We calculated the maximum atomic spin moment and work function of 13 films with (100) faces. The method was PBEsol, and the runs were done in VASP 6.6.1.

```
crystal              crystal structure                     film  max. spin moment of an atom (μB)  work function (eV)
Zr5Ti3V2(100)                        –    8 Å, V at the surface                               1.8                 3.5
YMnAl(100)                      P4/nmm                   10.5 Å                               2.7                 3.7
Co3Ru3Si3Ge2Pb(100)                  –  14 Å, Pb at the surface                               0.6                 3.9
Ti2GaIn4(100)                        –  10 Å, Ga at the surface                               0.7                 4.0
GdAl3Cu(100)                      I4mm                    8.3 Å                               6.8                 4.2
MnFe5(100)                        C2/m                    6.8 Å                               2.6                 4.3
MnGaNi2(100)                    I4/mmm                    7.5 Å                               3.8                 4.6
CoNiAg4Sn2(100)                      –   9 Å, Co at the surface                               1.3                 4.6
Fe3Ni2(100)                       C2/m                    5.7 Å                               2.6                 4.7
CoCu(100)                         C2/m                   12.1 Å                               1.6                 5.0
Co5Ru(100)                        C2/m                   12.2 Å                               1.7                 5.1
MnCoF4(100)                          –   10 Å, F at the surface                               4.6                 5.3
VMnO4(100)                        Cmmm                    6.3 Å                               2.6                 6.2
```

Put the maximum atomic spin moment next to the work function. No clear pattern shows up in this set. In the table, VMnO4(100) has the largest work function. That value is 6.2 eV. At the other end sits Zr5Ti3V2(100), with 3.5 eV.